# Distance to the site's neighbours and change in volume per atom of point defects in crystals that contain bismuth

Here are calculated values for 17 point defects in crystals that contain bismuth, covering distance to the site's neighbours and change in volume per atom, obtained with PBEsol using the unnamed plane-wave code.

```
crystal    crystal structure                      defect  mean distance to neighbours (Å)  change in volume (%)
ThBiSe                P4/nmm  Lu-doped, cell of 24 atoms                             3.16                -0.668
BiFeO3                   R3c  Se-doped, cell of 40 atoms                             2.08                 3.175
AlGa4Bi5                  Cm  Ge-doped, cell of 30 atoms                             2.78                 0.775
Li3BiS3                  R3c                    12.5% Pb                             2.63                -0.031
AlBiO3                   R3c                    7.14% Sb                             2.34                 0.154
Mg2BiAsO6               Cmcm                     8.33% P                             2.18                 8.229
Th5Bi3              P6_3/mcm                    8.33% Sn                             3.40                 0.196
BaBiO3                  C2/m   Y-doped, cell of 30 atoms                             2.27                -0.771
NbBiO4                  Pnna  Sb-doped, cell of 48 atoms                             2.11                -0.154
Pd9Sn2Bi              P4/mmm                      25% Cd                             2.82                -0.274
Bi2SeO2               I4/mmm                      10% Ru                             2.47                -0.265
Ga4CdBi4S                 Cm  Zn-doped, cell of 30 atoms                             2.67                -0.729
MgBi2O6             P4_2/mnm  Cl-doped, cell of 36 atoms                             2.48                 3.984
Li3Bi                  Fm-3m  Ca-doped, cell of 32 atoms                             3.12                 5.242
In2SnBi2                C2/m                      25% Al                             3.35                -0.762
Ca4Bi2O               I4/mmm                      10% Te                             3.33                -0.105
La3Au3Bi4              I-43d  Ge-doped, cell of 40 atoms                             2.65                -0.838
```

- In this table the change in volume per atom and the distance to the site's neighbours show no clear relation to each other.
- Of all the entries, Mg2BiAsO6 with 8.33% P shows the largest change in volume per atom (8.229 %) and Ge-doped La3Au3Bi4 the smallest (-0.838 %).
- Y-doped BaBiO3 and In2SnBi2 with 25% Al are close in change in volume per atom (-0.771 % compared with -0.762 %) while their distance to the site's neighbours values, 2.27 Å and 3.35 Å, are well apart.